We look at 12 crystals that contain silicon in this table. The minimum direct gaps were calculated with B3LYP, using the unnamed plane-wave code. The geometry of each crystal was relaxed earlier, using PBE. No calculation is behind the mean atomic mass. You can read it off the formula.

```
crystal          minimum direct gap (eV)  mean atomic mass (u)
K2SiF6 (Fm-3m)                      9.57                    24
SiO2 (I4_1/amd)                     8.86                    20
SiO2 (C2)                           7.70                    20
SiO2 (P4_2/mnm)                     7.46                    20
Y2Si2O7 (C2/m)                      6.85                    31
Lu2Si2O7 (C2/m)                     6.74                    47
GaInSiGeO7 (P1)                     4.62                    36
Zn4SiGe3N8 (P1)                     3.56                    39
SiGe3Sn4N8 (P1)                     2.90                    52
Si6PbC7 (R3m)                       2.04                    33
Si7Ge (P-43m)                       1.59                    34
Si7Sn (P-43m)                       1.31                    39
```

- K2SiF6 has the largest minimum direct gap in the table, at 9.57 eV. Si7Sn has the smallest minimum direct gap, at 1.31 eV.
- The mean atomic mass and the minimum direct gap mostly move in opposite directions here. Where the mean atomic mass is higher, the minimum direct gap is usually smaller.
- Lu2Si2O7 and Si6PbC7 break the pattern. Lu2Si2O7 has the higher mean atomic mass, at 47 u against 33 u. Its minimum direct gap, 6.74 eV, is larger than the 2.04 eV of Si6PbC7.
- The mean minimum direct gap is 7.04 eV for the 6 crystals that contain oxygen. It is 3.50 eV for all the others.